The values below are calculated, not measured. They give the distance to the site's neighbours and change in volume per atom of 14 selenium-doped crystals, from PET-OMat-S runs in UPET.

| crystal | crystal structure | defect | mean distance to neighbours (Å) | change in volume (%) |
|---|---|---|---|---|
| SrClF | P4/nmm | Se-doped, cell of 24 atoms | 3.36 | 1.845 |
| KCl | Immm | Se-doped, −1% biaxial strain in the (110) plane, cell of 32 atoms | 3.19 | 0.818 |
| RbLaS2 | R-3m | Se-doped, cell of 28 atoms | 3.04 | 0.827 |
| Sc2PCl3 | P4/mmm | Se-doped, cell of 24 atoms | 2.75 | 1.124 |
| MgCd5S6 | P3m1 | Se-doped, cell of 36 atoms | 2.66 | 0.738 |
| CdGeAsP | R3m | Se-doped, cell of 28 atoms | 2.62 | 0.470 |
| GaP | wurtzite | Se-doped, cell of 48 atoms | 2.56 | 1.091 |
| K2TiCuS4 | P-6m2 | Se-doped, cell of 32 atoms | 2.50 | 1.201 |
| LiTaO3 | R3c | Se-doped, cell of 40 atoms | 2.49 | 2.347 |
| LiCl | Immm | Se-doped, +1.5% biaxial strain in the (110) plane, cell of 54 atoms | 2.48 | 1.575 |
| MgAl2O4 | spinel | Se-doped, cell of 56 atoms | 2.38 | 2.733 |
| Al2O3 | R-3c | Se-doped, cell of 40 atoms | 2.21 | 2.743 |
| InBF4 | Pnma | Se-doped, cell of 24 atoms | 2.13 | 8.299 |
| SiN2 | Pa-3 | Se-doped, cell of 24 atoms | 1.78 | 8.530 |

Se-doped SiN2 has the largest change in volume per atom in the table, 8.530 %. Se-doped CdGeAsP has the smallest, 0.470 %. The change in volume per atom and the distance to the site's neighbours tend to move in opposite ways. A larger change in volume per atom usually comes with a smaller distance to the site's neighbours. Among the departures from this tendency is Se-doped SrClF. Its change in volume per atom of 1.845 % exceeds the 0.470 % of Se-doped CdGeAsP, whereas its distance to the site's neighbours (3.36 Å) is larger than the 2.62 Å found for Se-doped CdGeAsP.